We compute the minimum optical phonon frequency, volume per atom, Young's modulus and elastic constant C13 of 17 crystals that contain nitrogen with r2SCAN, using the unnamed plane-wave code, and collect the results in the table below.

| crystal | structure | min. optical phonon at Γ (cm⁻¹) | volume per atom (Å³) | Young's modulus (GPa) | C13 (GPa) |
|---|---|---|---|---|---|
| TiV2MoN4 | P3m1 | 155 | 9.18 | 549.59 | 174 |
| NbRuCN | R3m | 182 | 10.74 | 234.76 | 153 |
| WN2 | P-6m2 | 565 | 9.52 | 596.85 | 201 |
| Hf3MoN4 | P-6m2 | 63 | 11.19 | 338.69 | 169 |
| AlGa5N6 | R3 | 150 | 11.21 | 293.48 | 96 |
| ZrVN | P4/nmm | 174 | 12.75 | 363.00 | 129 |
| YIn2N3 | P-3m1 | 101 | 13.27 | 245.38 | 92 |
| ScAl2In3N6 | P31m | 137 | 13.53 | 181.84 | 103 |
| Si3N4 | P6_3/m | 185 | 10.40 | 336.36 | 114 |
| SrCuN | P6_3/mmc | 101 | 15.09 | 126.46 | 48 |
| AlGa2In3N6 | P3m1 | 53 | 13.28 | 194.40 | 99 |
| Ta3VN4 | P-6m2 | 105 | 10.27 | 615.15 | 143 |
| Ti2MoN3 | I4/mmm | 51 | 9.68 | 368.29 | 144 |
| Ti2MoCN2 | I4/mmm | 156 | 9.81 | 468.51 | 130 |
| Hf2TiCN2 | P-3m1 | 116 | 11.22 | 458.22 | 149 |
| Sn3N4 | P31c | 68 | 16.90 | 128.62 | 89 |
| LaSc2N3 | P-3m1 | 80 | 13.55 | 269.82 | 93 |

The volume per atom and the Young's modulus run in opposite directions: where the volume per atom is larger, the Young's modulus is usually lower. Compared with NbRuCN, ZrVN has a larger volume per atom (12.75 Å³ against 10.74 Å³), yet a higher Young's modulus (363.00 GPa against 234.76 GPa), contrary to the trend. With 615.15 GPa, Ta3VN4 reaches the highest Young's modulus of the set. SrCuN marks the other end with 126.46 GPa. For the 3 entries that contain vanadium, the average Young's modulus comes to 509.25 GPa, while the remaining entries average 302.98 GPa. Si3N4 and Ta3VN4 have nearly the same volume per atom (10.40 Å³ and 10.27 Å³) but clearly different Young's modulus (336.36 GPa and 615.15 GPa).